Antimony-doped crystals and their calculated distance to the site's neighbours, change in volume per atom and substitution energy

The table below gives the distance to the site's neighbours, change in volume per atom and substitution energy of 9 antimony-doped crystals, as calculated with PET-OMat-S in UPET.

| crystal | crystal structure | defect | mean distance to neighbours (Å) | change in volume (%) | substitution energy (eV) |
|---|---|---|---|---|---|
| Ba4Bi3 | I-43d | Sb-doped, cell of 28 atoms | 3.67 | -0.41 | -0.3 |
| SiGeSn2 | R3m | Sb-doped, cell of 28 atoms | 2.77 | 0.44 | 0.1 |
| PdSi | Pnma | Sb-doped, cell of 32 atoms | 2.74 | 2.52 | 0.9 |
| Mn2SeS | R-3m | Sb-doped, cell of 28 atoms | 2.74 | -0.79 | 1.2 |
| SiGe | P-6m2 | Sb-doped, cell of 32 atoms | 2.61 | 2.00 | 0.8 |
| Si4GeC3 | Amm2 | Sb-doped, cell of 32 atoms | 2.40 | 2.02 | 2.5 |
| Si3Ge2SnC2 | P3m1 | Sb-doped, cell of 32 atoms | 2.22 | 0.53 | 1.2 |
| SiGe3O8 | Cmmm | Sb-doped, cell of 48 atoms | 1.98 | 2.84 | 4.3 |
| C | diamond | Sb-doped, +0.5% biaxial strain in the (111) plane, cell of 32 atoms | 1.90 | 3.63 | 12.2 |

The values of substitution energy lie between -0.3 eV, found for Sb-doped Ba4Bi3, and 12.2 eV, found for Sb-doped C. A tendency is apparent: the substitution energy is mostly lower in those crystals where the distance to the site's neighbours is larger. The tendency does not hold for Sb-doped Mn2SeS and Sb-doped SiGe. With a distance to the site's neighbours of 2.74 Å, Sb-doped Mn2SeS lies above Sb-doped SiGe at 2.61 Å, yet the substitution energy of Sb-doped Mn2SeS is higher, with 1.2 eV against 0.8 eV.